**Results for selenium vacancies in crystals that contain selenium: outward shift of the neighbours and gap between filled and empty levels**

The values below were calculated, not measured. They cover outward shift of the neighbours and gap between filled and empty levels for 10 selenium vacancies in crystals that contain selenium and were obtained with PBE+D3(BJ) in the unnamed plane-wave code.

```json
[
  {"crystal": "Hf3Se5S", "crystal structure": "Cm", "defect": "Se vacancy (site 2 of 5), cell of 26 atoms", "mean outward shift of neighbours (Å)": 0.3, "gap between filled and empty levels (eV)": 0.000},
  {"crystal": "Mo2TeSe3", "crystal structure": "P3m1", "defect": "Se vacancy (site 3 of 3), cell of 23 atoms", "mean outward shift of neighbours (Å)": 0.0, "gap between filled and empty levels (eV)": 0.110},
  {"crystal": "MoSe2", "crystal structure": "P6_3/mmc", "defect": "Se vacancy, cell of 23 atoms", "mean outward shift of neighbours (Å)": 0.0, "gap between filled and empty levels (eV)": 0.233},
  {"crystal": "Mo4SeS7", "crystal structure": "P3m1", "defect": "Se vacancy, cell of 47 atoms", "mean outward shift of neighbours (Å)": 0.0, "gap between filled and empty levels (eV)": 0.225},
  {"crystal": "WMo3Se3S5", "crystal structure": "Pm", "defect": "Se vacancy (next to 2 Mo and 1 W), cell of 23 atoms", "mean outward shift of neighbours (Å)": 0.0, "gap between filled and empty levels (eV)": 0.358},
  {"crystal": "WSeS", "crystal structure": "Pm", "defect": "Se vacancy (site 3 of 4), cell of 23 atoms", "mean outward shift of neighbours (Å)": -0.1, "gap between filled and empty levels (eV)": 0.616},
  {"crystal": "WMo3Se8", "crystal structure": "P-6m2", "defect": "Se vacancy (site 1 of 4), cell of 35 atoms", "mean outward shift of neighbours (Å)": -0.1, "gap between filled and empty levels (eV)": 0.728},
  {"crystal": "Ga3InSeS3", "crystal structure": "P3m1", "defect": "Se vacancy, cell of 31 atoms", "mean outward shift of neighbours (Å)": -0.2, "gap between filled and empty levels (eV)": 0.396},
  {"crystal": "Sb2Se3", "crystal structure": "Pnma", "defect": "Se vacancy (2-fold site), cell of 39 atoms", "mean outward shift of neighbours (Å)": -0.2, "gap between filled and empty levels (eV)": 0.377},
  {"crystal": "InSe", "crystal structure": "R3m", "defect": "Se vacancy (site 2 of 2), −0.5% biaxial strain in the (0001) plane, cell of 27 atoms", "mean outward shift of neighbours (Å)": -0.3, "gap between filled and empty levels (eV)": 0.639}
]
```

On the whole, a larger outward shift of the neighbours went with a smaller gap between filled and empty levels in this table. The Se vacancy in WSeS and the Se vacancy in Sb2Se3 did not fit the tendency. The Se vacancy in WSeS had the larger outward shift of the neighbours, -0.1 Å against -0.2 Å, and still the larger gap between filled and empty levels, 0.616 eV against 0.377 eV. At the top of the range in gap between filled and empty levels stood the Se vacancy in WMo3Se8 with 0.728 eV, and at the bottom the Se vacancy in Hf3Se5S with 0.000 eV.